## Films that contain aluminium compared by band gap and electron affinity

Each row is one of 17 films that contain aluminium. The columns give band gap and electron affinity. Every value was calculated with PBEsol, using GPAW.

```
crystal           crystal structure                     film  band gap (eV)  electron affinity (eV)
Al2InAs3(100)                 I-4m2                    6.2 Å           0.16                    4.97
AlIn2As3(010)                  Imm2                    6.3 Å           0.37                    4.63
AlAgSe2(110)                  I-42d                    6.3 Å           1.28                    4.56
AlGaSe3(010)                     Cm                    5.7 Å           0.91                    4.45
Al2InAs2P(010)                   Cm                    8.1 Å           1.17                    4.18
AlGa4As5(010)                    Cm                    8.1 Å           0.96                    4.12
AlB2Sb2As(11-20)               P3m1                    3.8 Å           1.03                    4.11
AlIn3P4(11-20)                 P3m1                   10.2 Å           1.47                    3.93
Al2O3(010)                     Pbcn                    9.6 Å           2.54                    3.89
Al4Sb2AsP(010)                   Cm                    4.1 Å           1.61                    3.82
AlInAs2(11-20)                 P3m1                    4.1 Å           1.86                    3.70
LiAlH4(110)                   P-43m                    8.5 Å           3.48                    3.05
AlHO2(010)                     Pnma                    7.1 Å           3.94                    2.64
ScAlN2(001)                I4_1/amd                    4.2 Å           1.10                    2.58
YAlO3(11-20)                   R-3c                    7.9 Å           4.00                    2.50
Al2B3N5(100)                     C2                    9.4 Å           3.47                    2.18
Sc2Al8O15(0001)                   –  11 Å, Sc at the surface           1.98                    1.03
```

Sorting by electron affinity roughly reverses the order by band gap. The crystals with a larger electron affinity mostly show a smaller band gap. The trend fails for Al2O3(010) and ScAlN2(001). By electron affinity, Al2O3(010) is ahead: 3.89 eV against 2.58 eV. By band gap, the result is larger for Al2O3(010): 2.54 eV against 1.10 eV. The tendency also breaks for AlHO2(010) and Sc2Al8O15(0001). AlHO2(010) leads in electron affinity with 2.64 eV to 1.03 eV. Its band gap of 3.94 eV is nonetheless larger than the 1.98 eV found for Sc2Al8O15(0001). At the top of the electron affinity range is Al2InAs3(100), with 4.97 eV. At the bottom is Sc2Al8O15(0001), with 1.03 eV. The 4 crystals that contain oxygen have a mean electron affinity of 2.52 eV. The others average 3.87 eV.